This table contains 15 crystals of four elements. For each, the elastic constant C12 and density were calculated with PBEsol in the unnamed code.

| crystal | C12 (GPa) | density (g/cm³) |
|---|---|---|
| K3NaTe2O8 (P-3m1) | 21 | 3.554 |
| AlGaIn2Sb4 (P-4m2) | 23 | 5.342 |
| Mg2Zn2Te3Se (R3m) | 31 | 4.591 |
| ZrHfSi2S8 (I-4m2) | 31 | 3.909 |
| Al2CuAsSe2 (I-4m2) | 36 | 4.449 |
| AlGa2In2P5 (R3m) | 48 | 4.114 |
| MgZr2As3Cl (P4/mmm) | 91 | 5.140 |
| BaSn2PbO6 (P4/mmm) | 95 | 8.184 |
| HfTi2TaN4 (I-4m2) | 114 | 10.433 |
| Zn4SiGeO8 (I-4) | 116 | 4.982 |
| Sr3Ti2RuO9 (P-3m1) | 116 | 5.661 |
| Hf2NbAlN4 (I-4m2) | 128 | 10.433 |
| YScGaN3 (P3m1) | 140 | 5.869 |
| TiTaIrMo (F-43m) | 147 | 13.946 |
| TiAgRhRu (F-43m) | 206 | 10.211 |

In most cases, a higher elastic constant C12 goes with a higher density. The tendency does not hold for AlGa2In2P5 compared with AlGaIn2Sb4. Although the elastic constant C12 of AlGa2In2P5 is higher, at 48 GPa against 23 GPa, its density of 4.114 g/cm³ is lower than the 5.342 g/cm³ of AlGaIn2Sb4. Of all entries, TiTaIrMo has the highest density (13.946 g/cm³) and K3NaTe2O8 the lowest density (3.554 g/cm³).